**A worked example: mean nearest-neighbour distance and band gap in sheets that contain molybdenum**

Each row of the table is one of 15 sheets that contain molybdenum, and the columns give the mean nearest-neighbour distance and band gap. These values were obtained by calculation with LDA in CP2K.

```
crystal	form	mean nearest-neighbour distance (Å)	band gap (eV)
Mo3Te3Se2S	single layer	2.52	1.35
MoSnS4	single layer	2.43	0.00
Mo4Te4Se3S	single layer	2.54	1.30
Mo4Te2SeS5	2 layers	2.44	0.57
MoS2	parallel, S over a hollow	2.39	1.12
MoSO	2 layers	2.23	0.00
Mo2TeSe3	single layer	2.54	1.41
Mo3SeS5	single layer	2.40	1.84
VMoS4	single layer	2.33	0.00
Mo3Se2S4	2 layers	2.41	1.15
CdMoSeO6	single layer	1.81	3.12
MoTeSe	3 layers	2.58	0.40
Mo2Te3Se	2 layers	2.61	0.75
Mo3Te3SeS2	single layer	2.51	1.19
MoTeS	4 layers	2.50	0.00
```

If we take only the crystals that contain selenium, there are 10 of them, and their mean band gap is 1.31 eV. The remaining ones come to 0.22 eV. Plotting mean nearest-neighbour distance against band gap for these crystals would give no clear trend.